**Crystals that contain fluorine: shear modulus, bulk modulus and formation energy**

Below are 10 crystals that contain fluorine. Their shear modulus, bulk modulus and formation energy come from calculations with PBE+D3(BJ) in SIESTA 5.4.2.

```
crystal     structure  shear modulus (GPa)  bulk modulus (GPa)  formation energy (eV/atom)
K4IF3           Pm-3m                   12                21.6                     -2.3860
Cs2CdCl2F2     I4/mmm                    9                27.3                     -2.2702
K2MgH2F2       I4/mmm                   22                35.0                     -1.8416
KAgSnF6         F-43m                    7                37.1                     -2.2571
Cs2CdF4        I4/mmm                   14                39.0                     -2.7632
KAgGeF6         F-43m                   10                39.8                     -2.2490
BaLiTeF        P4/nmm                   25                42.4                     -2.4921
KAgSiF6         F-43m                   14                48.0                     -2.6429
Li2SnF6         P-31m                   39                62.9                     -2.9705
CaPbF4           R-3m                   27                72.0                     -3.2645
```

The shear modulus and the bulk modulus tend to rise together. A crystal with a higher shear modulus usually has a higher bulk modulus too. K4IF3 does not fit the trend when compared with KAgSnF6. It has the higher shear modulus of the two (12 GPa and 7 GPa). However, its bulk modulus is lower (21.6 GPa and 37.1 GPa). Li2SnF6 has the highest shear modulus in the table, at 39 GPa. KAgSnF6 has the lowest shear modulus, at 7 GPa.